**Energy above the bulk and layer spacing of sheets that contain sulfur**

This table gathers calculated values of energy above the bulk and layer spacing for 11 sheets that contain sulfur. The calculations used SevenNet-l3i5+D3(BJ) and were run in SevenNet.

```
crystal        form  energy above the bulk (J/m²)  layer spacing (Å)
LuBiS2O    2 layers                         0.725              13.96
MoS2       4 layers                         0.547               6.07
HfTiS4     2 layers                         0.478               5.67
Sb2Te2S    3 layers                         0.470               9.37
Zr2Hf3S10  2 layers                         0.401               5.79
HfS2       2 layers                         0.400               5.80
ZrHf2S6    2 layers                         0.399               5.80
Hf2SnS6    2 layers                         0.380               5.76
Th2SeS5    2 layers                         0.323               9.13
Ga4Se3S    2 layers                         0.312               7.92
GaS        3 layers                         0.298               7.66
```

We find no clear connection between the energy above the bulk and the layer spacing in this set. At the two ends of the energy above the bulk range sit LuBiS2O, with 0.725 J/m², and GaS, with 0.298 J/m².